Calculations with PBEsol in the unnamed code were performed for 10 point defects in crystals that contain silicon, and the resulting density of states near the Fermi level, distance to the site's neighbours and change in volume per atom are collected in the table below.

| crystal | crystal structure | defect | DOS within 0.4 eV of the Fermi level (states/eV per atom) | mean distance to neighbours (Å) | change in volume (%) |
|---|---|---|---|---|---|
| FeSi | CsCl type | Co-doped, cell of 32 atoms | 0.5 | 2.3742 | 0.203 |
| Cr3Si | Pm-3n | 8.33% Nb | 0.7 | 2.6602 | 3.961 |
| NiPt3Si4 | P2_1/m | 12.5% Cu | 0.3 | 2.5496 | −0.922 |
| Sr2Ni2SiGe | Pmm2 | Ga-doped, cell of 24 atoms | 0.8 | 2.3904 | 0.253 |
| CrCoSi2 | P2_1 | 6.25% Sn | 0.8 | 2.6796 | 2.701 |
| TiTaSi4 | F222 | Ni-doped, cell of 36 atoms | 0.3 | 2.7800 | −0.035 |
| Pt2MoSi3 | Pmc2_1 | Ga-doped, cell of 24 atoms | 0.2 | 2.6237 | 0.508 |
| Nb2WSi3C6 | P3m1 | As-doped, cell of 48 atoms | 0.3 | 2.2319 | 2.782 |
| ZrTiCoSi2 | I-4m2 | 20% Ta | 0.9 | 2.5606 | 0.821 |
| SiSn | R3m | 25% Ga | 0.2 | 2.5297 | 1.286 |

The density of states near the Fermi level and the change in volume per atom do not appear to be related in any clear way here.